Crystals that contain niobium: elastic constant C44 and Young's modulus

Here are elastic constant C44 and Young's modulus for 15 crystals that contain niobium. Every value was calculated with r2SCAN, using GPAW.

| crystal | structure | C44 (GPa) | Young's modulus (GPa) |
|---|---|---|---|
| NbIr3 | Cu3Au type | 259.65 | 535.9 |
| NbB2 | P6/mmm | 225.30 | 513.9 |
| NbRu3 | Cu3Au type | 178.67 | 348.2 |
| NbAlRu2 | Heusler | 127.85 | 339.0 |
| NbSi2 | I4/mmm | 188.86 | 334.2 |
| NbGe2 | P6_222 | 114.00 | 283.7 |
| NbAs2 | I4/mmm | 77.69 | 231.2 |
| Nb3Pt | Pm-3n | 64.33 | 229.0 |
| NbFeSb | half-Heusler | 71.62 | 227.6 |
| NbZn3 | Cu3Au type | 97.36 | 199.9 |
| NbRu | P4/mmm | 50.92 | 163.8 |
| NbCu | P4/mmm | 105.07 | 147.9 |
| NbCu3Te3Se | R3m | 23.53 | 58.1 |
| NbCu3Se4 | I-42m | 18.45 | 44.9 |
| NbCu3Te4 | I-42m | 14.12 | 36.3 |

For NbCu3Te4 the Young's modulus is 36.3 GPa, the lowest in the set, whereas NbIr3 reaches 535.9 GPa, the highest. Mostly, the crystals with a higher Young's modulus also show a higher elastic constant C44. An exception shows up with Nb3Pt, whose Young's modulus of 229.0 GPa is higher than that of NbCu (147.9 GPa). Its elastic constant C44, 64.33 GPa, is nonetheless lower than the 105.07 GPa of NbCu.